Films with (311) faces: mean nearest-neighbour distance and surface energy

The values of mean nearest-neighbour distance and surface energy shown here for 7 films with (311) faces were obtained from calculations with PBE, run in GPAW.

| crystal | crystal structure | film | mean nearest-neighbour distance (Å) | surface energy (J/m²) |
|---|---|---|---|---|
| W(311) | bcc | 6.7 Å | 2.5778 | 3.829 |
| Be2B(311) | antifluorite | 11.0 Å | 1.9164 | 3.009 |
| SrF2(311) | fluorite | 5.3 Å | 2.3199 | 0.873 |
| Au(311) | fcc | 13.8 Å | 2.8823 | 0.861 |
| Ag(311) | fcc | 12.5 Å | 2.8802 | 0.848 |
| Li2Te(311) | antifluorite | 11.8 Å | 2.6862 | 0.534 |
| In(311) | fcc | 10.1 Å | 3.1860 | 0.342 |

In surface energy, the table spans from In(311), at 0.342 J/m², up to W(311), at 3.829 J/m². Crystals with a higher surface energy tend to have a smaller mean nearest-neighbour distance, though not in every case. The comparison of Au(311) with Li2Te(311) runs against the tendency: the surface energy of Au(311) is higher (0.861 J/m² against 0.534 J/m²), whereas its mean nearest-neighbour distance is larger (2.8823 Å against 2.6862 Å).